For 11 films with (100) faces, the mean nearest-neighbour distance, surface energy and work function were calculated with PBEsol, using VASP. The results are given in the table below.

```
crystal,crystal structure,film,mean nearest-neighbour distance (Å),surface energy (J/m²),work function (eV)
SrCuPbO3(100),Imm2,7.0 Å,2.0600,0.606,2.63
LiAg3(100),I4/mmm,4.0 Å,2.7433,0.992,4.09
MgAg3(100),I4/mmm,6.1 Å,2.8424,1.116,4.14
Ti2SiGe3(100),C2,6.4 Å,2.5644,1.710,4.32
TaWO4(100),Cmmm,10.5 Å,1.9695,1.603,4.32
TiNiSiGe(100),Pmn2_1,7.7 Å,2.4053,1.391,4.35
VMnAs(100),P4/nmm,7.1 Å,2.4353,1.656,4.38
MoAs2(100),I4/mmm,6.7 Å,2.5661,0.884,4.49
TaWN2(100),Imm2,5.8 Å,2.0895,2.694,4.54
Al2Ni(100),Immm,7.8 Å,2.4865,1.638,4.62
NiSi(100),Pmmn,8.9 Å,2.2990,1.801,4.83
```

In most cases, a higher surface energy goes together with a larger work function. One exception: Ti2SiGe3(100) has a higher surface energy than MoAs2(100) (1.710 J/m² against 0.884 J/m²), while the work function of Ti2SiGe3(100) is smaller (4.32 eV against 4.49 eV).